# Films that contain caesium: electron affinity and band gap

For 6 films that contain caesium, we calculated the electron affinity and band gap with PBEsol+D3(BJ) in GPAW, and the results are collected in the table below. The crystal structures used here had previously been relaxed with r2SCAN.

| crystal | crystal structure | film | electron affinity (eV) | band gap (eV) |
|---|---|---|---|---|
| Cs2O(11-20) | R-3m | 18.6 Å | 1.38 | 0.8 |
| Cs3HF2(001) | Immm | 12.8 Å | 0.67 | 2.5 |
| Cs2SnCl6(111) | Fm-3m | 12.4 Å | 3.97 | 2.8 |
| CsBaI3(001) | Pnma | 10.1 Å | 1.86 | 3.7 |
| Cs3BrCl2(11-20) | P-3m1 | 9.9 Å | 1.33 | 3.9 |
| CsKF2(110) | P4/mmm | 11.4 Å | 0.72 | 4.5 |

Comparing the electron affinity with the band gap across the table reveals no clear trend. At 3.97 eV, the electron affinity of Cs2SnCl6(111) is the largest in the table. That of Cs3HF2(001), 0.67 eV, is the smallest.